The following table contains the work function and surface energy of 12 films that contain aluminium. All values are calculated, using PBEsol in the unnamed plane-wave code.

```
crystal,crystal structure,film,work function (eV),surface energy (J/m²)
AlW2(001),Fmmm,19.6 Å,5.65,3.9
AlBP2(010),Cm,8.3 Å,5.05,0.9
Al2CoIr(110),Heusler,12.4 Å,5.01,2.2
AlNi(110),CsCl type,4.0 Å,4.84,1.9
MnAlCo2(110),Heusler,9.9 Å,4.81,2.7
Al5Cu3Ru2(110),C2/m,15.9 Å,4.53,1.9
AlSb(100),Cmcm,10.9 Å,4.50,0.5
Al2CuAg(11-20),P-6m2,4.3 Å,4.41,1.3
TiTaAl4(010),Amm2,7.8 Å,4.40,2.0
AlCu(100),C2/m,18.7 Å,3.99,1.6
V2AlC(10-10),P6_3/mmc,12.5 Å,3.90,3.4
YMnAl(100),P4/nmm,8.4 Å,3.66,1.5
```

Comparing the work function with the surface energy across the table reveals no clear pattern. Of the crystals in the table, AlW2(001) has the largest work function (5.65 eV) and YMnAl(100) the smallest (3.66 eV).